Calculated minimum direct gaps for crystals that contain lead

With revPBE in SIESTA, the minimum direct gaps were calculated for 10 crystals that contain lead. The results are listed in the table. The crystal structures were relaxed beforehand with PBE. This is a different method. The column of mean atomic mass comes from the formula, not from the calculations.

| crystal | mean atomic mass (u) | minimum direct gap (eV) |
|---|---|---|
| ZrHfPb2O6 (P4/mmm) | 78.0 | 2.40 |
| Sr2HfPbO6 (P4/mmm) | 65.7 | 1.60 |
| HfSnPb2O6 (P4/mmm) | 80.8 | 2.41 |
| TiAl2PbO6 (P4/mmm) | 40.5 | 0.92 |
| HfAl2PbO6 (Imm2) | 53.6 | 3.43 |
| SrHf2PbO6 (I-42m) | 74.8 | 3.47 |
| SrZr2PbO6 (I-42m) | 57.3 | 3.43 |
| HfAl2PbO6 (R32) | 53.6 | 3.16 |
| ZrSnPb2O6 (P4/mmm) | 72.0 | 2.31 |
| SrZrTiPbO6 (I-4) | 53.0 | 2.58 |

Of all entries, the minimum direct gap of SrHf2PbO6 is largest (3.47 eV). That of TiAl2PbO6 is smallest (0.92 eV). The mean atomic mass and the minimum direct gap are not related in any clear way here.